# Density of states near the Fermi level and lattice parameter a of crystals of space group I4/mmm that contain arsenic

This entry lists 7 crystals of space group I4/mmm that contain arsenic together with their density of states near the Fermi level and lattice parameter a, which I obtained from PBE+D3(BJ) calculations in VASP.

```
crystal   DOS within 0.2 eV of the Fermi level (states/eV per atom)  a (Å)
PdAs2                                                         0.410  2.989
TaAs2                                                         0.433  3.397
CaHg2As2                                                      0.446  4.066
PtAs2                                                         0.452  3.032
NbAs2                                                         0.464  3.393
WAs2                                                          0.629  3.110
MoAs2                                                         0.677  3.345
```

The highest density of states near the Fermi level here belongs to MoAs2, at 0.677 states/eV per atom. At the other end is PdAs2, with 0.410 states/eV per atom. The density of states near the Fermi level and the lattice parameter a appear unrelated here.